### Computed values: mean nearest-neighbour distance and density of crystals of two elements

VASP 6.6.1 was used with PBEsol to calculate the mean nearest-neighbour distance and density of 7 crystals of two elements. The table gives the results. The mean atomic mass was worked out from the formula. The calculations did not produce it.

```json
[
  {"crystal": "KC2", "structure": "I4/mmm", "mean nearest-neighbour distance (Å)": 1.831, "density (g/cm³)": 1.60, "mean atomic mass (u)": 21.04},
  {"crystal": "GeF2", "structure": "P4_12_12", "mean nearest-neighbour distance (Å)": 1.892, "density (g/cm³)": 3.85, "mean atomic mass (u)": 36.88},
  {"crystal": "Sc5Ge3", "structure": "P6_3/mcm", "mean nearest-neighbour distance (Å)": 2.741, "density (g/cm³)": 4.70, "mean atomic mass (u)": 55.33},
  {"crystal": "CrAs", "structure": "NiAs type", "mean nearest-neighbour distance (Å)": 2.485, "density (g/cm³)": 6.88, "mean atomic mass (u)": 63.46},
  {"crystal": "MgRu2", "structure": "cubic Laves", "mean nearest-neighbour distance (Å)": 2.694, "density (g/cm³)": 8.04, "mean atomic mass (u)": 75.48},
  {"crystal": "La4O", "structure": "Pm-3m", "mean nearest-neighbour distance (Å)": 2.762, "density (g/cm³)": 7.15, "mean atomic mass (u)": 114.33},
  {"crystal": "Ta3In5", "structure": "Im-3m", "mean nearest-neighbour distance (Å)": 2.948, "density (g/cm³)": 11.76, "mean atomic mass (u)": 139.62}
]
```

The density is highest for Ta3In5 and lowest for KC2. The values are 11.76 g/cm³ and 1.60 g/cm³. Where the density is higher, the mean atomic mass is mostly higher too. MgRu2 is an exception. Its density is higher than that of La4O, 8.04 g/cm³ against 7.15 g/cm³. Yet its mean atomic mass is lower, 75.48 u against 114.33 u. The heavier atoms belong to La4O. So does the lower density. More room per atom explains this: 26.538 Å³ for La4O, 15.582 Å³ for MgRu2. Density equals mean atomic mass over volume per atom.